Linear thermal expansion coefficient at 300 K and transverse speed of sound of crystals of space group Pm-3m that contain nitrogen

The table lists the calculated linear thermal expansion coefficient at 300 K and transverse speed of sound of 8 crystals of space group Pm-3m that contain nitrogen, obtained with PBEsol in VASP.

\begin{tabular}{lrr}
\hline
crystal & linear thermal expansion at 300 K (×10⁻⁶/K) & transverse speed of sound (km/s) \\
\hline
La3AlN & 7.19 & 2.8 \\
Ca3GeN & 12.38 & 3.6 \\
TiGa3N4 & 11.60 & 4.1 \\
Sc3InN & 8.42 & 4.2 \\
Zr4PN3 & 10.19 & 4.4 \\
Zr4CN3 & 5.94 & 4.8 \\
ScZr3N4 & 6.18 & 5.0 \\
Zr4C3N & 5.77 & 5.2 \\
\hline
\end{tabular}

The linear thermal expansion coefficient at 300 K broadly runs against the transverse speed of sound: crystals whose transverse speed of sound is higher mostly have a smaller linear thermal expansion coefficient at 300 K. The tendency does not hold for TiGa3N4 and La3AlN: the transverse speed of sound of TiGa3N4 is higher (4.1 km/s against 2.8 km/s), while its linear thermal expansion coefficient at 300 K is larger (11.60 ×10⁻⁶/K against 7.19 ×10⁻⁶/K). The transverse speed of sound ranges from 2.8 km/s for La3AlN to 5.2 km/s for Zr4C3N. For the 4 crystals that contain zirconium, the mean transverse speed of sound is 4.8 km/s, against 3.7 km/s for the others.